Data on crystals of space group R3m that contain sulfur: effective electron mass and band gap

Calculated with rSCAN in VASP, the effective electron mass and band gap of 7 crystals of space group R3m that contain sulfur are set out below. The geometries were taken from an earlier relaxation with PBEsol. The mean atomic mass is not a calculated result but follows from the formula.

```
crystal     electron mass (mₑ)  mean atomic mass (u)  band gap (eV)
MgZn4Se2S3               0.187                    54            2.3
Cd2SeS                   0.121                    84            1.2
Pt4Te3SeS4               0.374                   114            0.7
Mg2SeS                   0.247                    40            3.3
Zn2SeS                   0.167                    60            2.1
Pb5Te2SeS2               0.661                   143            0.9
GePbTeS                  0.158                   110            0.7
```

For the 3 crystals that contain tellurium, the band gap averages 0.8 eV. The remaining entries average 2.2 eV. On the whole, a larger band gap goes with a lower mean atomic mass. Pb5Te2SeS2 is an exception: its band gap is larger than that of GePbTeS (0.9 eV against 0.7 eV), yet its mean atomic mass is higher (143 u against 110 u).